**Table of mean nearest-neighbour distance, maximum zone-centre phonon frequency without LO shift and density for crystals that contain silicon**

For 16 crystals that contain silicon we computed the mean nearest-neighbour distance, maximum zone-centre phonon frequency without LO shift and density at the PET-OMat-S level in UPET 0.3.1. The results are given in the following table.

| crystal | structure | mean nearest-neighbour distance (Å) | max. phonon at Γ, no LO shift (cm⁻¹) | density (g/cm³) |
|---|---|---|---|---|
| Pt2SiGe | Pmc2_1 | 2.455 | 369 | 12.669 |
| Ta4V6SiSn | P-3m1 | 2.612 | 407 | 10.504 |
| HfSiCN | R3m | 2.088 | 681 | 9.417 |
| ZrTaSi2 | P2_1/m | 2.559 | 413 | 8.289 |
| ZrHfSiGe | Pmm2 | 2.732 | 332 | 8.267 |
| Zr2Hf4SiGeO16 | P-4m2 | 1.876 | 941 | 6.964 |
| SiGePbC | R3m | 2.129 | 701 | 6.494 |
| Ni3PdSi4 | P2_1/m | 2.312 | 415 | 6.373 |
| SiGe2Pb | P-4m2 | 2.545 | 331 | 5.817 |
| TiNbSi2 | Immm | 2.591 | 386 | 5.318 |
| TiNiSi2 | P4/mmm | 2.598 | 392 | 5.270 |
| Si2Ge3Sn2C | R3m | 2.391 | 534 | 4.811 |
| TiNi2RuSi8 | Cmmm | 2.380 | 380 | 4.694 |
| Si5Ge2SnC4 | Pmm2 | 2.067 | 701 | 4.316 |
| Si9Pb | I-4 | 2.396 | 488 | 3.479 |
| Si13Ge | R3m | 2.368 | 502 | 2.518 |

- Broadly speaking, the crystals whose maximum zone-centre phonon frequency without LO shift is higher are the ones whose mean nearest-neighbour distance is smaller.
- One exception is Ta4V6SiSn compared with Pt2SiGe: Ta4V6SiSn has the higher maximum zone-centre phonon frequency without LO shift of the two (407 cm⁻¹ against 369 cm⁻¹), yet its mean nearest-neighbour distance is larger (2.612 Å against 2.455 Å).
- ZrTaSi2 is another exception: its maximum zone-centre phonon frequency without LO shift is higher than that of TiNi2RuSi8 (413 cm⁻¹ against 380 cm⁻¹), yet its mean nearest-neighbour distance is larger (2.559 Å against 2.380 Å).
- The maximum zone-centre phonon frequency without LO shift is highest for Zr2Hf4SiGeO16 (941 cm⁻¹) and lowest for SiGe2Pb (331 cm⁻¹).